### Table: volume per atom and density, crystals of three elements

Calculated volume per atom and density for 13 crystals of three elements (WC, GPAW).

| crystal | structure | volume per atom (Å³) | density (g/cm³) |
|---|---|---|---|
| KZnBi | P4/nmm | 30.0 | 5.77 |
| GeSnC2 | P-4m2 | 13.9 | 6.44 |
| CdPbS2 | R-3m | 22.5 | 7.08 |
| ZnCuN | half-Heusler | 10.8 | 7.33 |
| HfPbO3 | P4mm | 14.2 | 10.15 |
| ScGaO3 | R3c | 10.7 | 5.04 |
| CdHg3S4 | P3m1 | 25.5 | 6.87 |
| AlInAs2 | P4/mmm | 20.6 | 5.88 |
| LiMg2Zn | Heusler | 17.8 | 2.83 |
| BaRh2As2 | I4/mmm | 21.0 | 7.80 |
| CdSnSe2 | P-4m2 | 32.3 | 4.99 |
| ZnSnO3 | R-3 | 11.4 | 6.78 |
| SiSnC2 | P-4m2 | 12.9 | 5.50 |

In this table the volume per atom and the density show no clear relation. Mean atomic mass in u divided by volume per atom in Å³, times 1.6605, gives density in g/cm³. Range of density: from 2.83 g/cm³ for LiMg2Zn up to 10.15 g/cm³ for HfPbO3.